The following table gives the calculated outward shift of the neighbours and defect formation energy of 16 point defects in crystals that contain niobium. The calculations were carried out with r2SCAN in VASP 6.6.1.

| crystal | crystal structure | defect | mean outward shift of neighbours (Å) | defect formation energy (eV) |
|---|---|---|---|---|
| YNbNi2Sn2 | R3m | Nb vacancy, cell of 23 atoms | -0.38 | 3.4 |
| TaNb3O8 | Cmmm | O vacancy (site 1 of 3), cell of 23 atoms | -0.26 | 5.9 |
| Nb2PtRu | P4/mmm | Ru-on-Nb antisite, cell of 32 atoms | -0.08 | -0.1 |
| NbB2 | P6/mmm | Nb vacancy, cell of 23 atoms | -0.04 | 1.9 |
| Nb2W3 | I4/mmm | W-on-Nb antisite, cell of 25 atoms | -0.02 | -0.2 |
| Ti4Nb3Al9 | P4/mmm | Nb vacancy (site 1 of 2), cell of 31 atoms | -0.02 | 1.8 |
| Ta2NbSi6 | C222 | Si-on-Ta antisite, cell of 36 atoms | 0.00 | 4.8 |
| NbAl3 | I4/mmm | Al-on-Nb antisite, cell of 36 atoms | 0.01 | 4.1 |
| Ti3NbO8 | Pmm2 | O vacancy (site 5 of 6), cell of 23 atoms | 0.01 | 5.7 |
| TiNbMoSi6 | P2 | Nb-on-Ti antisite, cell of 36 atoms | 0.02 | 0.1 |
| ZrNbCN | R3m | Zr-on-Nb antisite, cell of 28 atoms | 0.02 | -1.1 |
| HfTiNb2Si4 | R3m | Si vacancy (next to 3 Hf and 3 Ti), cell of 31 atoms | 0.04 | 1.9 |
| Ta3NbC4 | P-6m2 | Ta vacancy (site 2 of 2), cell of 31 atoms | 0.06 | 4.0 |
| Ti3NbAl2C2 | P3m1 | Ti vacancy (site 2 of 3), cell of 31 atoms | 0.09 | 5.9 |
| ZrNbC2 | R-3m | C vacancy, cell of 27 atoms | 0.10 | 0.8 |
| NbW2Si5Ge | Cm | Ge-on-W antisite (next to 2 Ge and 8 Si), cell of 27 atoms | 0.10 | 4.8 |

Of the crystals listed, 3 contain tantalum. Their mean defect formation energy is 4.9 eV, against 2.2 eV for the others. The values of the outward shift of the neighbours are scattered without apparent order when they are set against the defect formation energy.

Energies are given for neutral defects. The pure elements serve as the reservoirs with which atoms are exchanged.